# Films that contain beryllium: ionisation energy and minimum direct gap

Each of the 13 films that contain beryllium in the table was calculated with PBE in VASP, and the rows give the resulting ionisation energy and minimum direct gap.

| crystal | crystal structure | film | ionisation energy (eV) | minimum direct gap (eV) |
|---|---|---|---|---|
| BeCdTeSe(11-20) | P3m1 | 6.2 Å | 5.691 | 1.97 |
| Zn2BeHg2Te5(11-20) | R3m | 4.4 Å | 5.352 | 1.79 |
| LiBeAs(100) | P4/nmm | 11.3 Å | 4.178 | 1.63 |
| MgBe3O4(11-20) | P3m1 | 4.3 Å | 5.896 | 3.69 |
| BeGeAs2(11-20) | R3m | 3.9 Å | 5.341 | 1.31 |
| Li3Be5Ag2As5(100) | – | 9 Å, Ag at the surface | 4.470 | 0.47 |
| Be3Se2S(11-20) | – | 11 Å, S at the surface | 6.020 | 3.13 |
| Mg2BeCd2Te5(11-20) | R3m | 6.8 Å | 5.489 | 1.90 |
| LiBeP(100) | P4/nmm | 7.2 Å | 4.329 | 1.92 |
| Be3CdTe2S2(11-20) | R3m | 9.8 Å | 5.314 | 1.78 |
| ZnBe3TeSe2S(010) | Cm | 3.8 Å | 5.533 | 2.03 |
| ZnBeTeS(11-20) | R3m | 7.8 Å | 5.321 | 2.09 |
| BeSe(11-20) | wurtzite | 14.6 Å | 5.926 | 3.10 |

Crystals with a larger minimum direct gap tend to have a higher ionisation energy as well. The tendency does not hold for LiBeP(100) compared with BeGeAs2(11-20). With 1.92 eV its minimum direct gap is larger than the 1.31 eV of BeGeAs2(11-20), while its ionisation energy of 4.329 eV is lower than 5.341 eV. The ionisation energy spans from 4.178 eV for LiBeAs(100) to 6.020 eV for Be3Se2S(11-20).